The table lists band gap, density and effective electron mass for 7 crystals that contain silver. All values were calculated with r2SCAN in VASP.

```
crystal              band gap (eV)  density (g/cm³)  electron mass (mₑ)
HfAg2PbO4 (P-6m2)             0.46              8.3                 0.5
ScAg3Bi2Se6 (P-3m1)           0.88              7.3                 0.2
Ag3SeNO3 (R3c)                0.90              6.5                 0.5
Ag4WO4 (I4/mmm)               1.12              8.8                 0.3
Ag2SnBr6 (Fm-3m)              1.13              5.0                 0.5
Ag3AsS3 (R3c)                 1.33              5.4                 0.5
SrAgCO3F (P-6m2)              2.32              4.3                 0.7
```

On the whole, density runs against band gap: where the band gap is larger, the density tends to be lower. Ag4WO4 and ScAg3Bi2Se6 go against this: Ag4WO4 has the larger band gap of the two (1.12 eV against 0.88 eV), yet its density is higher, 8.8 g/cm³ against 7.3 g/cm³.

Of all entries, SrAgCO3F has the largest band gap (2.32 eV) and HfAg2PbO4 the smallest (0.46 eV). The band gap barely separates Ag4WO4 (1.12 eV) from Ag2SnBr6 (1.13 eV), whereas the density does: 8.8 g/cm³ against 5.0 g/cm³.

Such calculations leave open whether all of these crystals can be made, since some exist only on paper.